# Lattice parameter c and heat capacity at 300 K, crystals of space group Pmmm

The lattice parameter c and heat capacity at 300 K of 7 crystals of space group Pmmm were calculated with PET-OMAD-S, using UPET, and are given in the table.

| crystal | c (Å) | isobaric heat capacity at 300 K (J/(K·mol of atoms)) |
|---|---|---|
| TiSi3O8 | 6.14 | 15.7 |
| Si3GeO8 | 6.04 | 15.2 |
| TiTaAl2 | 5.57 | 22.6 |
| TiTaCu2 | 5.38 | 24.3 |
| TaNbW2 | 4.54 | 24.0 |
| TaW2Mo | 4.51 | 23.8 |
| TiTaW2 | 4.51 | 24.0 |

Crystals with a higher heat capacity at 300 K mostly have a smaller lattice parameter c, with some exceptions. Compare TiTaCu2 and TaW2Mo. TiTaCu2 has a higher heat capacity at 300 K (24.3 J/(K·mol of atoms) vs 23.8 J/(K·mol of atoms)), but its lattice parameter c is larger: 5.38 Å vs 4.51 Å. The 3 crystals that contain tungsten have a mean heat capacity at 300 K of 23.9 J/(K·mol of atoms), the rest 19.4 J/(K·mol of atoms).